# Table of degree of spin polarisation near the Fermi level and net spin moment per atom for crystals of space group P4/mmm

The table lists the degree of spin polarisation near the Fermi level and net spin moment per atom of 11 crystals of space group P4/mmm, as calculated with r2SCAN in the unnamed plane-wave code. Prior to these calculations, the structures had been relaxed with PBEsol. The mean atomic mass column follows directly from the formula, not from the calculations.

```
crystal    mean atomic mass (u)  degree of spin polarisation (%)  net moment per atom (μB)
LaMnZn2                      81                                3                      0.89
Co5Si3Ge2                    52                               11                      0.39
Al2Co6C                      47                               14                      0.64
Ti4NiRu5                     76                               16                      0.20
In2CoCu                      88                               28                      0.20
Ni8AsC                       56                               37                      0.21
FeNiPt2                     126                               51                      1.28
Fe4CoPt5                    126                               52                      1.62
Fe5Co4Ni                     57                               56                      2.29
Co3BN3                       33                               69                      0.93
Fe6PdPt                      80                               72                      2.26
```

- Crystals that contain iron, 4 in number, have a mean net spin moment per atom of 1.86 μB. For the others the mean is 0.49 μB.
- The net spin moment per atom mostly increases along with the degree of spin polarisation near the Fermi level.
- In2CoCu does not follow this tendency. Compared with LaMnZn2, it has the higher degree of spin polarisation near the Fermi level (28 % against 3 %), but the smaller net spin moment per atom (0.20 μB against 0.89 μB).